This table lists the density and volume per atom of 9 crystals that contain praseodymium. All values were calculated with PBE in VASP.

| crystal | structure | density (g/cm³) | volume per atom (Å³) |
|---|---|---|---|
| KPrI4 | P-6m2 | 2.58 | 73.88 |
| Cs3Pr | P6/mmm | 3.09 | 72.42 |
| PrBe3Si | R-3m | 3.76 | 17.32 |
| NaPr | Cm | 3.81 | 35.73 |
| PrAlF | P4/mmm | 4.27 | 24.25 |
| PrBe3Si | P1 | 4.41 | 14.75 |
| PrScO | Fmm2 | 5.35 | 20.88 |
| PrIrH2 | P6/mmm | 9.54 | 14.58 |
| PrW2I2 | P4/nmm | 10.74 | 23.58 |

The density and the volume per atom mostly move in opposite directions: a higher density usually comes with a smaller volume per atom. Compare PrW2I2 with PrBe3Si (P1). Although PrW2I2 has the higher density (10.74 g/cm³, against 4.41 g/cm³), its volume per atom of 23.58 Å³ is larger than the 14.75 Å³ of PrBe3Si (P1).

Although its atoms take up more room, PrW2I2 is the denser of the two. This is because the mean atomic mass of PrW2I2 is 152.48 u, compared with 39.21 u for PrBe3Si (P1). The same happens for PrAlF and PrBe3Si (R-3m). Although PrAlF has a higher density (4.27 g/cm³, against 3.76 g/cm³ for PrBe3Si (R-3m)), its volume per atom is larger, at 24.25 Å³ compared with 17.32 Å³. PrAlF has the larger volume per atom, yet it is denser than PrBe3Si (R-3m). The reason is that its atoms are heavier on average: 62.30 u against 39.21 u. Of the crystals listed, PrW2I2 has the highest density (10.74 g/cm³) and KPrI4 the lowest (2.58 g/cm³).

PBE usually gives volumes slightly larger than measured ones, and so densities that are slightly too low.